## Volume per atom, basal-plane phonon-limited resistivity at 300 K, Debye temperature and elastic constant C33 of crystals that contain niobium

The volume per atom, basal-plane phonon-limited resistivity at 300 K, Debye temperature and elastic constant C33 shown here were calculated for 13 crystals that contain niobium with the unnamed plane-wave code at the PBEsol level.

\begin{tabular}{lrrrrr}
\hline
crystal & structure & volume per atom (Å³) & basal-plane phonon-limited resistivity at 300 K (μΩ cm) & elastic Debye temperature (K) & C33 (GPa) \\
\hline
TiNbN2 & P-3m1 & 9.89 & 60.78 & 748.5 & 646 \\
HfNbN2 & P6\_3/mmc & 10.92 & 60.36 & 530.9 & 526 \\
TiNbC2 & P-3m1 & 11.08 & 42.31 & 754.8 & 660 \\
HfNbN & P4/nmm & 13.79 & 21.48 & 433.5 & 417 \\
HfNbV2N4 & P3m1 & 9.65 & 19.63 & 690.5 & 660 \\
Ti2NbC2N & I4mm & 10.12 & 19.62 & 882.9 & 618 \\
Nb3Cu2 & I4/mmm & 15.30 & 17.56 & 359.3 & 299 \\
Zr2NbSi2 & P4/mbm & 17.33 & 13.49 & 532.6 & 241 \\
NbWSi4 & P4/mmm & 13.88 & 12.15 & 638.1 & 478 \\
NbPtRu2 & P4/mmm & 14.53 & 11.44 & 476.9 & 435 \\
NbRhIr2 & P4/mmm & 14.48 & 7.65 & 472.9 & 517 \\
Nb2Mo & P-3m1 & 16.65 & 7.55 & 323.5 & 233 \\
NbW4 & R-3m & 15.99 & 4.29 & 370.9 & 459 \\
\hline
\end{tabular}

For HfNbN2 the elastic constant C33 is 526 GPa, for NbRhIr2 it is 517 GPa, almost the same. The volume per atom, by contrast, is 10.92 Å³ for HfNbN2 and 14.48 Å³ for NbRhIr2. In general, the volume per atom decreases as the elastic constant C33 increases, though not in every case. TiNbC2 and Ti2NbC2N go against this. TiNbC2 has the higher elastic constant C33 (660 GPa against 618 GPa), yet its volume per atom, 11.08 Å³, is larger than that of Ti2NbC2N, 10.12 Å³. The mean elastic constant C33 is 641 GPa among the 3 crystals that contain titanium and 426 GPa among the others.